For 10 crystals that contain boron, the maximum zone-centre phonon frequency without LO shift and Young's modulus were calculated with PBEsol, using VASP 6.6.1, and are collected in the table.

| crystal | structure | max. phonon at Γ, no LO shift (cm⁻¹) | Young's modulus (GPa) |
|---|---|---|---|
| HfB2 | P6/mmm | 825 | 584 |
| Al2GaBN4 | I-42m | 809 | 364 |
| AlBPN | R3m | 858 | 285 |
| NaBO2 | I-42d | 960 | 232 |
| InB3P4 | I-42m | 724 | 227 |
| Mg3BN3 | P4/mmm | 1741 | 136 |
| AlB2Sb3 | Imm2 | 567 | 133 |
| In2BP3 | I-4m2 | 603 | 104 |
| Al3BSb4 | P-4m2 | 494 | 84 |
| Al2GaBSb4 | Pmm2 | 480 | 83 |

HfB2 shows the highest Young's modulus of the table and Al2GaBSb4 the lowest. Crystals with a higher maximum zone-centre phonon frequency without LO shift mostly have a higher Young's modulus as well. One exception is given by Mg3BN3 and Al2GaBN4, with values of maximum zone-centre phonon frequency without LO shift of 1741 cm⁻¹ and 809 cm⁻¹ and values of Young's modulus of 136 GPa and 364 GPa. Here the crystal with the higher maximum zone-centre phonon frequency without LO shift, Mg3BN3, has the lower Young's modulus. Another exception is found for NaBO2 and HfB2. Although NaBO2 has the higher maximum zone-centre phonon frequency without LO shift (960 cm⁻¹ against 825 cm⁻¹), its Young's modulus of 232 GPa is lower than that of HfB2 (584 GPa). Although the maximum zone-centre phonon frequency without LO shift is almost equal for HfB2 (825 cm⁻¹) and Al2GaBN4 (809 cm⁻¹), the Young's modulus differs clearly, at 584 GPa against 364 GPa.